The table lists the maximum zone-centre phonon frequency without LO shift, elastic constant C44 and elastic constant C11 of 10 crystals of space group Pm-3m, calculated with PET-MAD-S 1.6 in UPET 0.3.1.

\begin{tabular}{lrrr}
\hline
crystal & max. phonon at Γ, no LO shift (cm⁻¹) & C44 (GPa) & C11 (GPa) \\
\hline
Sc3TiN4 & 545.6 & 176.1 & 466.22 \\
Ti4C3N & 592.1 & 167.1 & 530.94 \\
Hf4BC3 & 571.7 & 143.9 & 441.92 \\
ZrHf3N4 & 501.2 & 88.6 & 520.12 \\
Ta3NbC4 & 526.8 & 85.4 & 601.43 \\
Ca3NF3 & 377.9 & 48.7 & 184.45 \\
Y3GaP4 & 290.4 & 30.1 & 188.13 \\
Mg3GaP & 485.3 & 12.7 & 96.70 \\
V4C & 736.5 & 9.2 & 247.74 \\
ScZn3B & 507.1 & 8.8 & 98.50 \\
\hline
\end{tabular}

Among the listed crystals, the elastic constant C11 is highest for Ta3NbC4 (601.43 GPa) and lowest for Mg3GaP (96.70 GPa). For most pairs of crystals in the table, the one with the higher elastic constant C44 also has the higher elastic constant C11. One deviation concerns Sc3TiN4 and Ta3NbC4: with 176.1 GPa against 85.4 GPa, Sc3TiN4 has the higher elastic constant C44, yet its elastic constant C11, 466.22 GPa, is lower than the 601.43 GPa of Ta3NbC4. Likewise, the elastic constant C44 of Ca3NF3 (48.7 GPa) is higher than that of V4C (9.2 GPa), while the elastic constant C11 of Ca3NF3 (184.45 GPa) is lower than that of V4C (247.74 GPa). Averaged over the 4 crystals that contain carbon, the elastic constant C11 is 455.51 GPa, while the other crystals give a mean of 259.02 GPa.